### A table of densities for crystals that contain zirconium

Here we look at 16 crystals that contain zirconium. Their densities, given in the table, come from calculations with MACE-MPA-0 carried out in MACE. Only the mean atomic mass does not stem from the calculations, since the formula already determines it.

| crystal | structure | density (g/cm³) | mean atomic mass (u) |
|---|---|---|---|
| Ca3Zr2Te3S4 | I4mm | 3.8 | 67.8 |
| ZrO2 | C2/m | 4.4 | 41.1 |
| ZrAl | R-3m | 4.9 | 59.1 |
| ZrVH4 | R-3m | 5.1 | 24.4 |
| Zr4Si5Ge3 | Cm | 5.8 | 60.3 |
| Zr3GeO8 | P-43m | 5.8 | 39.5 |
| ZrVSe4 | Pc | 5.9 | 76.3 |
| ZrHfSe4 | P4/nbm | 6.7 | 97.6 |
| Zr2InMo2Te8 | Imm2 | 6.7 | 116.2 |
| Zr2SnPbO6 | P4/mmm | 6.8 | 60.4 |
| CeZr3 | Cu3Au type | 7.0 | 103.4 |
| BaZrNbPbO6 | I4/mmm | 7.1 | 62.5 |
| Zr2GaBiTe2 | P-4m2 | 8.3 | 119.4 |
| Zr2Au | I4/mmm | 10.0 | 126.5 |
| Zr2Ir | I4/mcm | 10.2 | 124.9 |
| CaZrIr6Si4 | P6/mmm | 12.0 | 116.4 |

There is a general tendency for the density to be higher in crystals whose mean atomic mass is higher, even if not every pair follows it. One exception is Ca3Zr2Te3S4 compared with Zr3GeO8. Its mean atomic mass of 67.8 u exceeds the 39.5 u of Zr3GeO8, while its density of 3.8 g/cm³ is lower than the 5.8 g/cm³ of Zr3GeO8. One might expect Ca3Zr2Te3S4, with its heavier atoms, to be the denser crystal. Its atoms, however, occupy more space, with a volume per atom of 29.643 Å³ compared with 11.243 Å³ for Zr3GeO8. Density is the mean atomic mass divided by the volume per atom, and here the larger volume wins, so Ca3Zr2Te3S4 is the less dense. The density is highest for CaZrIr6Si4, at 12.0 g/cm³, and lowest for Ca3Zr2Te3S4, at 3.8 g/cm³.